For 10 films with (100) faces, the mean nearest-neighbour distance and surface energy were calculated with PET-OMat-S using UPET. The results are tabulated below.

```
crystal        crystal structure    film  mean nearest-neighbour distance (Å)  surface energy (J/m²)
CrNi3(100)                I4/mmm   3.5 Å                                2.358                    2.6
CaFeCoP2(100)              I-4m2   7.6 Å                                2.300                    1.4
CuAg2Sb(100)              Pmn2_1   9.2 Å                                2.738                    0.5
TiSi2(100)                  Fddd   8.4 Å                                2.484                    2.0
ScVGe2(100)               Pmn2_1   3.7 Å                                2.602                    1.2
Pb6SeS5(100)                C2/m  12.6 Å                                2.789                    0.3
ZrSe2(100)                Pca2_1   6.7 Å                                2.573                    0.6
Ca2Pd2Ge(100)               Fdd2   7.4 Å                                2.675                    1.0
ZrTiSi2(100)              Pmn2_1   5.6 Å                                2.514                    1.8
PdIrSi2(100)              Pmn2_1   3.5 Å                                2.383                    1.3
```

The largest mean nearest-neighbour distance in the table was found for Pb6SeS5(100), at 2.789 Å. The smallest mean nearest-neighbour distance was that of CaFeCoP2(100), at 2.300 Å. A higher surface energy tended to go with a smaller mean nearest-neighbour distance in this table. Against this tendency, the mean nearest-neighbour distance of TiSi2(100) (2.484 Å) was larger than that of CaFeCoP2(100) (2.300 Å), even though TiSi2(100) had the higher surface energy (2.0 J/m² against 1.4 J/m²).